The following data cover 14 crystals that contain oxygen. Their volumes per atom were calculated with LDA+U, using GPAW 26.7.0. Unlike the other values, the mean atomic mass is fixed by the formula and was not calculated.

<table>
<tr><th>crystal</th><th>structure</th><th>mean atomic mass (u)</th><th>volume per atom (Å³)</th></tr>
<tr><td>BiFeO3</td><td>P4mm</td><td>63</td><td>12.611</td></tr>
<tr><td>Ba2ZnWO6</td><td>Fm-3m</td><td>62</td><td>12.800</td></tr>
<tr><td>VAuO3</td><td>R-3</td><td>59</td><td>11.610</td></tr>
<tr><td>GaInCu2O4</td><td>P-3m1</td><td>47</td><td>11.954</td></tr>
<tr><td>GaCuO2</td><td>P6_3/mmc</td><td>41</td><td>10.788</td></tr>
<tr><td>ZnO</td><td>rock salt</td><td>41</td><td>9.288</td></tr>
<tr><td>ScGaCu2O4</td><td>P-3m1</td><td>38</td><td>11.451</td></tr>
<tr><td>ScGaCu2O4</td><td>P-6m2</td><td>38</td><td>11.452</td></tr>
<tr><td>CoO</td><td>rock salt</td><td>37</td><td>8.966</td></tr>
<tr><td>AlGaCu2O4</td><td>P-3m1</td><td>36</td><td>10.266</td></tr>
<tr><td>CuScO2</td><td>P6_3/mmc</td><td>35</td><td>12.130</td></tr>
<tr><td>CoO2</td><td>CdI2 type</td><td>30</td><td>9.545</td></tr>
<tr><td>LiCoO2</td><td>R-3m</td><td>24</td><td>7.742</td></tr>
<tr><td>LiTiO2</td><td>P4/mmm</td><td>22</td><td>8.288</td></tr>
</table>

Crystals with a higher mean atomic mass tend to have a larger volume per atom as well. ZnO is an exception: its mean atomic mass is higher than that of CuScO2 (41 u against 35 u), yet its volume per atom is smaller (9.288 Å³ against 12.130 Å³).